The maximum atomic spin moment and density of states near the Fermi level of point defects in crystals that contain tellurium

Using VASP 6.6.1 with rVV10, the maximum atomic spin moment and density of states near the Fermi level were computed for 9 point defects in crystals that contain tellurium. The table below summarises the results.

```
crystal	crystal structure	defect	max. spin moment of an atom (μB)	DOS within 0.4 eV of the Fermi level (states/eV per atom)
TiVP2Te6	C2	16.7% Se	1.91	0.6
ZrMo3Te8	Pm	Fe-doped, cell of 24 atoms	1.59	0.6
VSnTe4	P2/m	C interstitial, cell of 25 atoms	1.33	0.7
Hf5Te3Se7	P3m1	V-doped, cell of 45 atoms	1.61	0.3
Cr2FeAuTe6	R3	Cr vacancy (7-fold site), cell of 29 atoms	3.00	0.7
GaTe	P6_3/mmc	Fe-doped, cell of 32 atoms	2.90	0.2
NbMoTe4	P-6m2	Fe-doped, cell of 24 atoms	1.77	0.6
V3WTe4S4	P3m1	25% I	0.80	0.5
VWTe2Se2	P-6m2	As-doped, cell of 24 atoms	0.69	0.4
```

Across these crystals, the maximum atomic spin moment varied without any evident pattern with respect to the density of states near the Fermi level.